### Data set on films that contain nickel: work function and net spin moment per atom

Listed below are 17 films that contain nickel and their work function and net spin moment per atom, each computed in SIESTA with RPBE. These calculations start from structures relaxed with a different method, PBE.

| crystal | crystal structure | film | work function (eV) | net moment per atom (μB) |
|---|---|---|---|---|
| Ni2Cu3(10-11) | R-3m | 8.7 Å | 4.14 | 0.1 |
| TaNi2Cu3(111) | – | 13 Å, Ta at the surface | 3.18 | 0.2 |
| Ni2Cu3Pt(111) | – | 13 Å, Pt at the surface | 5.09 | 0.2 |
| NiAu2Pd(110) | P4/mmm | 8.3 Å | 4.77 | 0.2 |
| InNi3(111) | Cu3Au type | 6.5 Å | 4.28 | 0.3 |
| VNi2Cu3(111) | – | 13 Å, V at the surface | 3.48 | 0.4 |
| AlCo3Ni2Ir2(100) | – | 10 Å, Al at the surface | 4.22 | 0.8 |
| NiO(001) | rock salt | 6.3 Å | 3.95 | 0.8 |
| Co3Ni2PtIr2(100) | – | 10 Å, Pt at the surface | 4.61 | 1.0 |
| Co3Ni2RhIr2(100) | – | 10 Å, Rh at the surface | 4.36 | 1.1 |
| MnNi2Sn(110) | Heusler | 8.6 Å | 4.06 | 1.1 |
| Co2NiIr(100) | – | 10 Å, Co at the surface | 4.20 | 1.2 |
| FeNi(001) | Cccm | 6.2 Å | 3.61 | 1.8 |
| Fe4Ni3(110) | C2/m | 7.9 Å | 4.09 | 1.8 |
| FeCoNi(100) | Imm2 | 3.7 Å | 3.79 | 1.8 |
| Fe2CoNi(110) | Pmmm | 8.2 Å | 4.38 | 2.0 |
| Fe3Co2Ni(010) | Cmmm | 11.7 Å | 4.25 | 2.1 |

When the net spin moment per atom is compared with the work function across the table, no systematic trend emerges. Of the crystals listed, Ni2Cu3Pt(111) has the largest work function, 5.09 eV, and TaNi2Cu3(111) has the smallest work function, 3.18 eV.